Table of density and effective hole mass for crystals that contain gallium

The following table reports calculated density and effective hole mass for 18 crystals that contain gallium. The calculations were made with LDA, and SIESTA was used throughout.

```
crystal         structure  density (g/cm³)  hole mass (mₑ)
Al2GaP3              P3m1            2.974            0.34
Li2Ga2TeS3             C2            3.678            0.52
GaAl3As4            P-43m            4.129            0.19
AlGaSbP                Pm            4.314            0.15
Al5Ga2Sb2As5          R3m            4.400            0.18
GaInS2               P3m1            4.510            0.29
GaInP2              P-4m2            4.560            0.16
Ga2In3AsP4            R3m            4.815            0.12
Ga4Se3S              P3m1            4.974            0.22
AlGa6InAs8             Pm            5.225            0.08
AlGa2N3              P3m1            5.320            0.50
AlGa2N3              Imm2            5.324            0.52
GaIn3Se3S            P3m1            5.356            0.11
GaAs          zinc blende            5.362            0.06
ZnAl3GaCdO8           R3m            5.413            1.03
Ga2CdTe4              I-4            5.914            0.18
AlGaIn3N5             R3m            6.330            0.21
Ga2InN3              P3m1            6.557            0.28
```

The effective hole mass and the density do not appear to be related in any systematic way here. Averaged over the 5 crystals that contain arsenic, the effective hole mass amounts to 0.13 mₑ. For the others, the average is 0.35 mₑ.